Computed density of states near the Fermi level and work function for a set of films with (010) faces

Below we give the density of states near the Fermi level and work function for 12 films with (010) faces, as calculated with AM05 in SIESTA 5.4.2. We relax all crystal structures with PBE before these calculations.

| crystal | crystal structure | film | DOS within 0.2 eV of the Fermi level (states/eV per atom) | work function (eV) |
|---|---|---|---|---|
| HfCo2WSi2(010) | Pmc2_1 | 14.1 Å | 0.71 | 3.45 |
| Hf2TaNbC4(010) | C2/m | 6.4 Å | 0.41 | 3.41 |
| AlNiCu(010) | Cm | 6.8 Å | 0.69 | 4.09 |
| CrFeTe2(010) | Imm2 | 17.1 Å | 0.79 | 4.43 |
| TiSi2(010) | Fddd | 6.2 Å | 0.63 | 4.51 |
| NiPdSi2(010) | Pmc2_1 | 5.9 Å | 0.57 | 4.19 |
| CoNiSiGe(010) | Pmc2_1 | 5.9 Å | 0.54 | 3.93 |
| TiSi(010) | Cmmm | 10.5 Å | 0.70 | 3.35 |
| NbMo(010) | Cmmm | 6.9 Å | 1.13 | 4.19 |
| TiTaSi4(010) | Amm2 | 7.1 Å | 0.45 | 4.44 |
| Nb3AsP2(010) | Imm2 | 15.2 Å | 0.48 | 4.27 |
| TiVSi4(010) | Amm2 | 5.2 Å | 0.73 | 4.27 |

The table spans work function values between 3.35 eV, for TiSi(010), and 4.51 eV, for TiSi2(010). We find no clear trend linking the work function to the density of states near the Fermi level across these crystals. CrFeTe2(010) and TiTaSi4(010) show that a similar work function (4.43 eV, 4.44 eV) does not imply a similar density of states near the Fermi level (0.79 states/eV per atom, 0.45 states/eV per atom).